Data: surface energy and mean nearest-neighbour distance of 15 films with (100) faces, each value calculated in UPET 0.3.1 with PET-OMat-S.

| crystal | crystal structure | film | surface energy (J/m²) | mean nearest-neighbour distance (Å) |
|---|---|---|---|---|
| AlInTl2Se4(100) | I-42m | 12.0 Å | 0.108 | 2.69 |
| BaAu2Sn2(100) | P4/nmm | 9.5 Å | 0.532 | 2.92 |
| Al3Ag(100) | C2/m | 4.8 Å | 0.625 | 2.82 |
| NbAs2(100) | C2/m | 8.1 Å | 1.140 | 2.64 |
| NiPdSiGe(100) | Pmn2_1 | 10.3 Å | 1.219 | 2.36 |
| GaInN2(100) | Pmn2_1 | 6.8 Å | 1.255 | 1.96 |
| CoPdAs(100) | Pnma | 13.0 Å | 1.270 | 2.38 |
| NiPdGe(100) | Pmn2_1 | 3.9 Å | 1.288 | 2.39 |
| CoNi2Si6(100) | Immm | 5.7 Å | 1.449 | 2.32 |
| SmRuSi(100) | P4/nmm | 4.2 Å | 1.462 | 2.52 |
| Cu2Pt(100) | I4/mmm | 6.9 Å | 1.809 | 2.50 |
| TiTaN(100) | Cmmm | 3.5 Å | 2.265 | 2.08 |
| ZrFe2Si2(100) | I4/mmm | 5.7 Å | 2.493 | 2.37 |
| TaRuN(100) | P4/nmm | 4.5 Å | 2.539 | 2.04 |
| Mn2AlB2(100) | Cmmm | 8.6 Å | 3.008 | 2.00 |

The highest surface energy belongs to Mn2AlB2(100) (3.008 J/m²), the lowest surface energy to AlInTl2Se4(100) (0.108 J/m²). Crystals with a larger mean nearest-neighbour distance mostly have a lower surface energy.

Compare ZrFe2Si2(100) with GaInN2(100): the mean nearest-neighbour distance is 2.37 Å and 1.96 Å, so ZrFe2Si2(100) has the larger mean nearest-neighbour distance. The surface energy of ZrFe2Si2(100) (2.493 J/m²) is nevertheless higher than that of GaInN2(100) (1.255 J/m²). The mean nearest-neighbour distance is almost equal for NiPdGe(100) and ZrFe2Si2(100), at 2.39 Å and 2.37 Å. Their surface energy differs clearly: 1.288 J/m² against 2.493 J/m².